## Shear modulus, lattice parameter a and lattice parameter b of crystals of space group Cmm2: calculated values

The table lists the shear modulus, lattice parameter a and lattice parameter b of 7 crystals of space group Cmm2, calculated with rigid-ion Morse in LAMMPS.

```
crystal    shear modulus (GPa)  a (Å)  b (Å)
Zr2SiSnO8               125.80   6.64  6.639
Zr2TiSiO8               131.18   6.56  6.583
TiSiSn2O8               129.47   6.50  6.478
ZrSiGe2O8               141.77   6.20  6.477
TiGe2SnO8               142.92   6.37  6.469
SiGeSn2O8               136.51   6.43  6.432
SiGe2SnO8               144.16   6.21  6.402
```

- The lattice parameter b is largest for Zr2SiSnO8, at 6.639 Å, and smallest for SiGe2SnO8, at 6.402 Å.
- As a rule, the shear modulus is lower for the crystals whose lattice parameter b is larger.
- The tendency does not hold for Zr2TiSiO8 and TiSiSn2O8. Although Zr2TiSiO8 has the larger lattice parameter b, 6.583 Å against 6.478 Å, its shear modulus of 131.18 GPa is higher than the 129.47 GPa of TiSiSn2O8.
- Averaged over the 4 crystals that contain germanium, the lattice parameter b is 6.445 Å. Over the remaining crystals it is 6.567 Å.